Computed Young's modulus and elastic constant C12 for a set of crystals of three elements

The table lists the Young's modulus and elastic constant C12 of 9 crystals of three elements, all calculated with rev-vdW-DF2 in VASP.

```
crystal     structure  Young's modulus (GPa)  C12 (GPa)
ScSiTe3         P-31m                  42.83      17.80
TiSiC2          P-6m2                 142.10     300.45
HfSeS            P3m1                  62.66      25.51
FeH2O2          P-3m1                  79.07      44.24
HfPtSi   half-Heusler                 175.43     135.58
ZnSnS2            R3m                  38.27      28.64
Al2TeSe           R3m                  40.12      20.51
Ga2TeSe           R3m                  39.90      18.94
In2TeSe           R3m                  32.30      17.36
```

The Young's modulus and the elastic constant C12 tend to rise together: a higher Young's modulus usually comes with a higher elastic constant C12. Compare ScSiTe3 with ZnSnS2: a higher Young's modulus for ScSiTe3 (42.83 GPa against 38.27 GPa) comes with a lower elastic constant C12 (17.80 GPa against 28.64 GPa). A mean elastic constant C12 of 151.28 GPa holds for the 3 crystals that contain silicon, against 25.87 GPa for the rest. The highest elastic constant C12 belongs to TiSiC2 (300.45 GPa), the lowest elastic constant C12 to In2TeSe (17.36 GPa). The series Al2TeSe 20.51 GPa, Ga2TeSe 18.94 GPa, In2TeSe 17.36 GPa replaces one element by the next one down its group. The elastic constant C12 decreases at every step.